For 7 point defects in crystals that contain titanium, we calculated the density of states near the Fermi level and change in volume per atom with r2SCAN, using the unnamed code. The results are collected in the table below.

```
crystal   crystal structure                      defect  DOS within 0.4 eV of the Fermi level (states/eV per atom)  change in volume (%)
TiVRuC                P-3m1                      25% Ir                                                        0.7                 0.227
Ti2In5               P4/mbm                      25% Zr                                                        0.6                 2.658
TiAu                 P4/nmm  Cd-doped, cell of 32 atoms                                                        0.5                 0.427
Ti2MoSi2             P4/mbm  Cr-doped, cell of 30 atoms                                                        0.5                -0.767
Ti2AlN             P6_3/mmc  Ga-doped, cell of 32 atoms                                                        0.4                -0.155
TiSi                   Pnma  Sn-doped, cell of 32 atoms                                                        0.4                 2.306
ZrTi2N3              I4/mmm  Mn-doped, cell of 30 atoms                                                        0.4                 0.509
```

The change in volume per atom does not follow the density of states near the Fermi level in any evident way here. The values of the change in volume per atom span a range between Cr-doped Ti2MoSi2, at -0.767 %, and Ti2In5 with 25% Zr, at 2.658 %.